### Calculated values of band gap and effective electron mass across crystals that contain antimony

For 13 crystals that contain antimony, the band gap and effective electron mass were calculated with r2SCAN using VASP 6.6.1, and the results are collected in the table below.

```
crystal,structure,band gap (eV),electron mass (mₑ)
AlGa4Sb5,R3m,0.51,0.03
AlGaInSb2P,C222_1,0.54,0.07
K2NaSb,P6_3mc,0.75,0.14
Al5In3Sb8,P3m1,0.67,0.16
Al4GaSb5,Imm2,1.25,0.18
Al4SbAs3,R3m,0.94,0.33
GaB5Sb2As4,Cm,0.49,0.35
Li6SbAs,P4/mmm,1.30,0.37
Ta2Fe2BiSb,P-4m2,1.06,0.38
Cu3AgSb4S8,Pm,0.92,0.38
Mg2TaSb3O12,Cmm2,2.62,0.45
LaSbO3,R3m,3.95,0.77
TiCoSb,half-Heusler,1.18,1.99
```

The effective electron mass and the band gap broadly move together: crystals with a larger effective electron mass mostly show a larger band gap. The tendency does not hold for GaB5Sb2As4 and K2NaSb. The effective electron mass is 0.35 mₑ for GaB5Sb2As4 and 0.14 mₑ for K2NaSb, while the band gap is 0.49 eV and 0.75 eV respectively, so the band gap of GaB5Sb2As4 is smaller. The largest band gap in the table belongs to LaSbO3, at 3.95 eV, and the smallest to GaB5Sb2As4, at 0.49 eV.